# Computed band gaps for crystals that contain niobium

The table lists the band gaps of 10 crystals that contain niobium, calculated with PBEsol in GPAW. The crystal structures come from a prior relaxation with PBE. The mean atomic mass column derives from the formula of each crystal, not from the calculations. Calculations of this kind do not show whether all of these crystals can be made, and some of them exist only on paper.

| crystal | structure | band gap (eV) | mean atomic mass (u) |
|---|---|---|---|
| Li2NbSbO6 | R-3 | 2.64 | 32.5 |
| LiNbTeO6 | R3 | 2.05 | 35.9 |
| K2TaNbO6 | P4mm | 1.52 | 44.8 |
| K2TaNbO6 | P4/mmm | 1.50 | 44.8 |
| Ca2NbAlS6 | R3 | 1.15 | 39.2 |
| TiNbO4 | I-4m2 | 0.00 | 34.1 |
| Nb2N | P-31m | 0.00 | 66.6 |
| NbFePb2O6 | Amm2 | 0.00 | 65.9 |
| NbN | wurtzite | 0.00 | 53.5 |
| MgHf2Nb | Pmm2 | 0.00 | 118.5 |

Where the band gap is larger, the mean atomic mass is mostly lower. K2TaNbO6 (P4mm) departs from this tendency: its band gap is larger than that of TiNbO4 (1.52 eV against 0.00 eV), yet its mean atomic mass is higher (44.8 u against 34.1 u). For the 6 crystals that contain oxygen, the mean band gap comes to 1.28 eV. The remaining crystals average 0.29 eV.